Using VASP 6.6.1 with rev-vdW-DF2, we computed the density of states near the Fermi level and energy above the bulk for a set of 8 sheets that contain selenium, listed in the table that follows.

| crystal | form | DOS within 0.2 eV of the Fermi level (states/eV per atom) | energy above the bulk (J/m²) |
|---|---|---|---|
| TaSeS | single layer | 0.83 | 0.39 |
| Mn2TeSe | single layer | 0.60 | 0.42 |
| HfVSe4 | 2 layers | 0.47 | 0.37 |
| NbSnSe4 | single layer | 0.45 | 0.38 |
| HfTiTe2Se2 | single layer | 0.33 | 0.36 |
| NbBSe | 2 layers | 0.25 | 0.36 |
| CdSnTeSe | single layer | 0.24 | 0.30 |
| AlCuSe2 | 2 layers | 0.20 | 0.34 |

At the top of the range, the density of states near the Fermi level of TaSeS is highest, at 0.83 states/eV per atom. At the bottom sits AlCuSe2, with 0.20 states/eV per atom. Crystals with a higher density of states near the Fermi level mostly have a higher energy above the bulk as well, though the trend is not strict. Not every crystal fits, though. TaSeS has a density of states near the Fermi level of 0.83 states/eV per atom against 0.60 states/eV per atom for Mn2TeSe, but its energy above the bulk, at 0.39 J/m², is lower than the 0.42 J/m² of Mn2TeSe.